We calculate Fermi velocities for 15 crystals that contain chlorine with PBE, using GPAW, and list them below. These calculations use structures relaxed earlier with PBEsol. Mean atomic masses come from the chemical formulas, not from the calculations.

```
crystal,structure,mean atomic mass (u),mean Fermi velocity (×10⁵ m/s)
Bi2SbCl,R-3m,143.8,6.9
Ga2PCl,R-3m,51.5,6.8
In2PCl,R-3m,74.0,5.7
In2SbCl,R-3m,96.7,5.1
Hg2PCl,R3m,116.9,3.8
Cu2NCl,C2,44.1,3.6
BaHfPCl,R3m,95.6,3.1
BaZrPCl,R3m,73.7,2.9
Ni2NCl,P3m1,41.7,2.5
TiHClO,Pmm2,25.1,2.4
Fe2NCl,P3m1,40.3,2.3
Fe2AsCl,P-6m2,55.5,2.0
Ti2NCl,P-3m1,36.3,1.9
Ni2NCl,P-4m2,41.7,1.4
KTiPCl,R3m,38.3,1.0
```

As a rule, where the mean atomic mass is higher, the Fermi velocity is higher too. Exceptions exist, among them BaHfPCl and Ga2PCl. The mean atomic mass of BaHfPCl is higher (95.6 u versus 51.5 u), while its Fermi velocity is lower (3.1 ×10⁵ m/s versus 6.8 ×10⁵ m/s).

Of all entries, Bi2SbCl has the highest Fermi velocity, 6.9 ×10⁵ m/s, and KTiPCl the lowest, 1.0 ×10⁵ m/s. Splitting the table gives a mean Fermi velocity of 1.8 ×10⁵ m/s for the 3 crystals that contain titanium and 3.8 ×10⁵ m/s for the rest. The Fermi velocity of In2PCl, 5.7 ×10⁵ m/s, differs clearly from that of BaZrPCl, 2.9 ×10⁵ m/s, although their mean atomic masses are close (74.0 u and 73.7 u).